We calculated the density and volume per atom of 12 crystals of space group P4/mmm. The method was PBE, and the runs were done in VASP 6.6.1. The mean atomic mass is given by the composition. The calculations do not produce it.

```
crystal  density (g/cm³)  mean atomic mass (u)  volume per atom (Å³)
BeTeS4              3.07                    44                 23.85
TaAl5N6             6.12                    33                  9.04
Ba2ZrO3             7.19                    69                 15.94
PdB3                5.87                    35                  9.82
LiAl5               2.37                    24                 16.59
Cd2Se3              4.46                    92                 34.36
Hf5F               12.51                   152                 20.16
Zn2N                6.23                    48                 12.87
Li5Cl3              1.53                    18                 19.14
Bi6O               10.91                   181                 27.61
RbSnS               3.40                    79                 38.44
ScW                10.30                   114                 18.45
```

The density and the mean atomic mass tend to move together. A higher density usually comes with a higher mean atomic mass. There can be exceptions. TaAl5N6 and RbSnS break the pattern. The density of TaAl5N6 is higher: 6.12 g/cm³ against 3.40 g/cm³. But its mean atomic mass is lower: 33 u against 79 u.

Here RbSnS loses to TaAl5N6 in density. Its atoms are heavier, so that cannot be it. Its atoms take more room, at 38.44 Å³ each against 9.04 Å³. Since density is mean atomic mass over volume per atom, that settles it. In the table, Hf5F has the highest density. That value is 12.51 g/cm³. At the other end sits Li5Cl3, with 1.53 g/cm³.